# Calculated band gap, volume per atom and density of crystals of space group Amm2 that contain sulfur

For each of 6 crystals of space group Amm2 that contain sulfur the table gives band gap, volume per atom and density from PBE+D3(BJ) calculations run in VASP 6.6.1.

| crystal | band gap (eV) | volume per atom (Å³) | density (g/cm³) |
|---|---|---|---|
| MgCd3Se2S2 | 1.19 | 26.08 | 4.6 |
| Zn5CdS6 | 1.33 | 22.84 | 3.8 |
| Zr2HfTiS8 | 0.78 | 22.05 | 4.2 |
| GaAgSeS | 0.00 | 20.16 | 5.9 |
| Fe4Te3S | 0.00 | 19.34 | 6.8 |
| Na4Au2CS | 0.00 | 18.90 | 5.8 |

Sorting by density roughly reverses the order by band gap, with smaller band gaps mostly among crystals of higher density. The tendency fails for MgCd3Se2S2 compared with Zr2HfTiS8. Its density is higher (4.6 g/cm³ against 4.2 g/cm³), but its band gap is larger (1.19 eV against 0.78 eV).